Computed ionisation energy, electron affinity and band gap for films with (11-20) faces

Here we collect ionisation energy, electron affinity and band gap of 10 films with (11-20) faces, each value calculated with HSE06 using VASP. We take structures that were relaxed beforehand with r2SCAN, not with the method of these calculations.

| crystal | crystal structure | film | ionisation energy (eV) | electron affinity (eV) | band gap (eV) |
|---|---|---|---|---|---|
| Al4SbAsP2(11-20) | R3m | 4.1 Å | 6.108 | 3.445 | 2.66 |
| Sn2Pb3Se4S(11-20) | R3m | 6.4 Å | 4.678 | 3.764 | 0.91 |
| MgZnO2(11-20) | R3m | 6.5 Å | 6.668 | 3.002 | 3.67 |
| Sn3TeSeS(11-20) | P3m1 | 8.5 Å | 4.809 | 3.549 | 1.26 |
| CaZrNi2Sb2(11-20) | R3m | 8.7 Å | 3.954 | 3.287 | 0.67 |
| NaBiO3(11-20) | R-3 | 8.4 Å | 8.117 | 5.704 | 2.41 |
| CuSiAsS(11-20) | R3m | 3.8 Å | 5.840 | 3.830 | 2.01 |
| MgZnCd3Te5(11-20) | R3m | 4.5 Å | 6.012 | 3.057 | 2.96 |
| CdPbTeSe(11-20) | R3m | 8.5 Å | 5.277 | 3.607 | 1.67 |
| ZnCdO2(11-20) | R3m | 6.9 Å | 6.627 | 4.423 | 2.20 |

The table shows the band gap mostly following the ionisation energy: higher ionisation energy, larger band gap. NaBiO3(11-20) and MgZnCd3Te5(11-20) do not fit the tendency. With the higher ionisation energy (8.117 eV against 6.012 eV), NaBiO3(11-20) still has the smaller band gap (2.41 eV against 2.96 eV). The band gap is largest for MgZnO2(11-20) (3.67 eV) and smallest for CaZrNi2Sb2(11-20) (0.67 eV). MgZnO2(11-20) and ZnCdO2(11-20) have nearly the same ionisation energy (6.668 eV and 6.627 eV), but their band gap differs clearly: 3.67 eV against 2.20 eV.